## Calculated defect formation energy and density of states near the Fermi level of point defects in crystals that contain silicon

We calculated the defect formation energy and density of states near the Fermi level of 11 point defects in crystals that contain silicon. The calculations used LDA and were run in GPAW.

```
crystal     crystal structure                                                                                 defect  defect formation energy (eV)  DOS within 0.4 eV of the Fermi level (states/eV per atom)
Si2Ge5C                  P3m1  Si vacancy (next to 4 Ge), −0.5% biaxial strain in the (0001) plane, cell of 31 atoms                         1.556                                                      0.210
Si2GeSn                  P3m1                            Sn-on-Si antisite (next to 3 Ge and 1 Si), cell of 32 atoms                         0.094                                                      0.098
Co3NiSi8                Pm-3m                                                           Co vacancy, cell of 23 atoms                         3.113                                                      0.262
NbSi2                  I4/mmm                                                           Si vacancy, cell of 26 atoms                         3.202                                                      0.422
CoNiSi4                  R-3m                                      Ni-on-Si antisite (4-fold site), cell of 24 atoms                         1.000                                                      0.366
SiSn                       Cm                                                       H interstitial, cell of 33 atoms                         0.735                                                      0.133
Hf2Si                  I4/mcm                                                           Hf vacancy, cell of 23 atoms                         3.393                                                      0.669
VPt2Si3                Pmc2_1                                                     Pt-on-V antisite, cell of 24 atoms                         0.809                                                      0.299
HfTi2WSi8                  Pm                                             Ti vacancy (site 1 of 2), cell of 23 atoms                         2.267                                                      0.313
Ti2NiRuSi2               R-3m                                                    Si-on-Ni antisite, cell of 24 atoms                         1.275                                                      0.541
Si4GeC                   Imm2                                                       H interstitial, cell of 31 atoms                        -0.066                                                      0.130
```

At the top of the range in density of states near the Fermi level is the Hf vacancy in Hf2Si, with 0.669 states/eV per atom. At the bottom is the Sn-on-Si antisite in Si2GeSn, with 0.098 states/eV per atom. As a tendency, the density of states near the Fermi level is higher in crystals whose defect formation energy is higher. An exception to the trend: the Co vacancy in Co3NiSi8 has a higher defect formation energy than the Ni-on-Si antisite in CoNiSi4 (3.113 eV against 1.000 eV), but a lower density of states near the Fermi level (0.262 states/eV per atom against 0.366 states/eV per atom). Likewise, the Si vacancy in Si2Ge5C and the Pt-on-V antisite in VPt2Si3 run against the tendency. For the Si vacancy in Si2Ge5C, the defect formation energy is 1.556 eV and the density of states near the Fermi level is 0.210 states/eV per atom. For the Pt-on-V antisite in VPt2Si3, the values are 0.809 eV and 0.299 states/eV per atom. So the Si vacancy in Si2Ge5C has the higher defect formation energy but the lower density of states near the Fermi level. The mean density of states near the Fermi level is 0.146 states/eV per atom for the 3 crystals that contain germanium, and 0.376 states/eV per atom for the others.

The defects are neutral. Their energies are for atoms exchanged with the pure elements.